The change in volume per atom and distance to the site's neighbours given here for 18 point defects in crystals that contain molybdenum came from PBEsol calculations run in VASP 6.6.1.

```
crystal,crystal structure,defect,change in volume (%),mean distance to neighbours (Å)
RbMo3Te3,P6_3/m,"La-doped, cell of 28 atoms",-7.50,3.4492
HfMo2,cubic Laves,"Zn-doped, cell of 24 atoms",-0.49,2.6547
Al10WMo,P312,10% Zn,-0.36,2.7659
Mn3Pt2Mo3,P-6m2,16.7% Ga,-0.21,2.7003
Pt2MoSi3,Pmc2_1,12.5% Pd,-0.19,2.4506
GaMo2C,P6_3/mmc,"12.5% B, −0.75% biaxial strain in the (0001) plane",0.07,2.1377
Ta2W2Mo,R3m,"Ti-doped, cell of 35 atoms",0.11,2.7757
OsMo3,Pm-3n,"Pt-doped, cell of 32 atoms",0.13,2.7877
PtMo,Pmma,6.25% Au,0.39,2.7867
Mo2C,Pbcn,"B-doped, cell of 24 atoms",0.58,2.1347
NbMoN2,P-6m2,25% C,0.93,2.2018
TaMo,Cmmm,12.5% Nb,0.98,2.7997
NbMoSiC,P3m1,25% B,1.06,2.2549
W7Mo,Pm-3,25% Pb,1.07,2.8913
W3MoSi7Ge,Pm,14.3% Al,1.37,2.6532
Al5CuMo2,P4/mmm,10% Hg,2.40,2.7937
Mg3MoN4,Pmn2_1,"P-doped, cell of 32 atoms",4.00,2.3976
WMo3N4,P-6m2,25% S,10.02,2.4823
```

The table showed no evident trend linking the change in volume per atom to the distance to the site's neighbours. NbMoSiC with 25% B and W7Mo with 25% Pb showed that a similar change in volume per atom (1.06 % against 1.07 %) need not mean a similar distance to the site's neighbours: they had 2.2549 Å and 2.8913 Å. La-doped RbMo3Te3 came out with the largest distance to the site's neighbours (3.4492 Å), while B-doped Mo2C had the smallest (2.1347 Å).